### Computed density, volume per atom, minimum direct gap and formation energy of crystals that contain carbon

Given below: density, volume per atom, minimum direct gap and formation energy of 7 crystals that contain carbon. All values were calculated with r2SCAN, using GPAW.

```
crystal  structure  density (g/cm³)  volume per atom (Å³)  minimum direct gap (eV)  formation energy (eV/atom)
Y3CCl5       P-62m             3.58                 23.51                     1.32                      -1.444
Lu3C2I       P-3m1             9.72                 19.25                     0.70                      -0.914
ScAuC       P6_3mc             9.21                 15.25                     0.54                       0.023
HfSiC2         R3m             7.26                 13.18                     1.59                      -0.132
TiSiC2      Pmc2_1             3.61                 11.49                     0.88                      -0.254
Si2GeC5         Cm             4.11                  9.53                     2.05                       0.247
SiC5          P3m1             3.37                  7.25                     3.64                       0.404
```

- Range of the formation energy: from -1.444 eV/atom for Y3CCl5 to 0.404 eV/atom for SiC5.
- Volume per atom and formation energy mostly run opposite: a larger volume per atom usually means a lower formation energy.
- An exception: the volume per atom of ScAuC is larger than that of TiSiC2 (15.25 Å³ against 11.49 Å³), but its formation energy is higher (0.023 eV/atom against -0.254 eV/atom).
- Average formation energy of the 4 crystals that contain silicon: 0.066 eV/atom. Of the others: -0.778 eV/atom.